# Bulk modulus, shear modulus and mean nearest-neighbour distance across a set of crystals of 5 elements

The table lists 9 crystals of 5 elements together with their bulk modulus, shear modulus and mean nearest-neighbour distance, as calculated with PET-OMAD-S in UPET 0.3.1.

```
crystal         structure  bulk modulus (GPa)  shear modulus (GPa)  mean nearest-neighbour distance (Å)
Al4GaInAs2P4           C2                  74                   38                                 2.40
Al6Ga4In2As3P9         P1                  74                   38                                 2.39
Al2GaInBAs5           R3m                  69                   35                                 2.36
Al2Ga2InAs4P           Cm                  65                   34                                 2.44
AlIn3Sb2PN           Pmm2                  63                   15                                 2.42
AlTlPt4P3I3          P3m1                  60                   25                                 2.51
Zn2Cd3TeSeS3           P1                  58                   21                                 2.45
CdAg2SnTe3S            Cc                  43                   13                                 2.60
Sr3Al6InCd2Sb3       P31m                  41                    6                                 2.81
```

The mean nearest-neighbour distance is largest for Sr3Al6InCd2Sb3 and smallest for Al2GaInBAs5, with values of 2.81 Å and 2.36 Å. Where the bulk modulus is higher, the mean nearest-neighbour distance is usually smaller. The trend does not hold for Al4GaInAs2P4 compared with Al2GaInBAs5. With 74 GPa against 69 GPa, Al4GaInAs2P4 has the higher bulk modulus, but its mean nearest-neighbour distance of 2.40 Å is larger than that of Al2GaInBAs5, which is 2.36 Å. Not every crystal in this list is known to be makeable, and calculations like these cannot tell us. Some exist only on paper.